### Computed formation energy and density of crystals of four elements

Each row holds one of 12 crystals of four elements. The columns give formation energy and density. The values come from calculations with AM05 in SIESTA 5.4.2.

```
crystal      structure  formation energy (eV/atom)  density (g/cm³)
AlGaSbAs          P3m1                     -0.2309              4.7
Li3LaBiP          P3m1                     -0.8319              5.3
ScGaCu2O4        P-3m1                     -1.8742              5.3
SiGe2Sn3N8          Pm                     -0.0469              5.4
Ga4InSb4As         R3m                     -0.1398              5.4
MgCd4HgSe6          Cm                     -0.6293              5.6
SiGePb2O8           Pm                     -1.2676              7.7
TaAg2SbO6          R-3                     -1.3987              8.4
Ni3PtSi2Ge2         Pm                     -0.4720              9.0
Sr2Hf2Pb2Bi         Cc                     -0.2774              9.3
TiTa3Zn2Si2       Fmm2                     -0.2618             10.8
CoPt3SiGe3          Pm                     -0.4727             12.3
```

Across this table, knowing the formation energy of a crystal says little about its density. The density ranges from 4.7 g/cm³ for AlGaSbAs to 12.3 g/cm³ for CoPt3SiGe3.